Electron affinity and band gap across a set of films that contain oxygen

The table summarizes PBEsol results from GPAW 26.7.0 for the electron affinity and band gap of 13 films that contain oxygen. We used crystal structures relaxed earlier with PBE.

```
crystal          crystal structure    film  electron affinity (eV)  band gap (eV)
CsClO3(100)                 Pmn2_1  16.4 Å                    1.04          5.217
MgZnO2(11-20)                 P3m1   8.2 Å                    3.84          2.001
AlGaO3(100)                   C2/m  11.8 Å                    3.95          2.936
HfTiO4(100)                P-42_1m   4.8 Å                    4.33          3.490
HfSnO4(010)                 P2_1/m   7.0 Å                    4.45          2.770
GaInO3(0001)                   R-3  14.3 Å                    4.69          1.542
SiO2(0001)                  P3_221   9.2 Å                    4.78          3.611
MgV2O6(010)                   C2/m   6.9 Å                    4.81          2.735
Ge2N2O(010)                 Cmc2_1  11.7 Å                    4.89          1.664
InGaZnO4(11-20)                R3m   6.7 Å                    5.01          1.464
SiGeO4(010)                 P2_1/c   6.6 Å                    5.60          2.706
Au2O3(010)                    Fdd2  13.0 Å                    5.98          0.198
GeO2(001)                 P4_2/mnm   4.4 Å                    6.34          0.462
```

Broadly, crystals with a larger electron affinity tend to have a smaller band gap. Still, there are departures from the trend, such as SiO2(0001) and MgZnO2(11-20). Here SiO2(0001) has the larger electron affinity, at 4.78 eV against 3.84 eV, while its band gap is larger, at 3.611 eV against 2.001 eV.

Taken as a group, the 3 crystals that contain germanium show a mean electron affinity of 5.61 eV. For the remaining crystals the mean is 4.29 eV. Of all entries, GeO2(001) shows the largest electron affinity, 6.34 eV, and CsClO3(100) the smallest, 1.04 eV.